Values of electron affinity and band gap for a set of films with (11-20) faces

Below are the electron affinity and band gap of 11 films with (11-20) faces, all calculated with PBE in Quantum ESPRESSO 7.5.

```
crystal,crystal structure,film,electron affinity (eV),band gap (eV)
InN(11-20),wurtzite,5.4 Å,4.822,0.4
GaInAsN(11-20),R3m,5.7 Å,4.695,0.3
SiC3(11-20),R3m,5.7 Å,4.577,0.5
Cd2AsCl(11-20),P3m1,6.8 Å,4.233,1.0
Al2In2AsP3(11-20),–,"8 Å, As at the surface",3.922,1.5
GaP(11-20),wurtzite,3.9 Å,3.787,2.0
LiNbO3(11-20),R3c,10.4 Å,3.505,3.2
MgZrN2(11-20),R-3m,9.7 Å,2.546,1.4
LaAgO2(11-20),R-3m,7.7 Å,1.849,2.5
SnC(11-20),wurtzite,"3.6 Å, H-capped",1.779,3.7
LiCl(11-20),wurtzite,9.8 Å,1.704,5.9
```

Where the electron affinity is larger, the band gap tends to be smaller. Against this, GaP(11-20) has a larger electron affinity than MgZrN2(11-20) (3.787 eV against 2.546 eV), while its band gap is larger: 2.0 eV against 1.4 eV. Averaged over the 3 crystals that contain nitrogen, the band gap comes to 0.7 eV. For the rest it is 2.5 eV.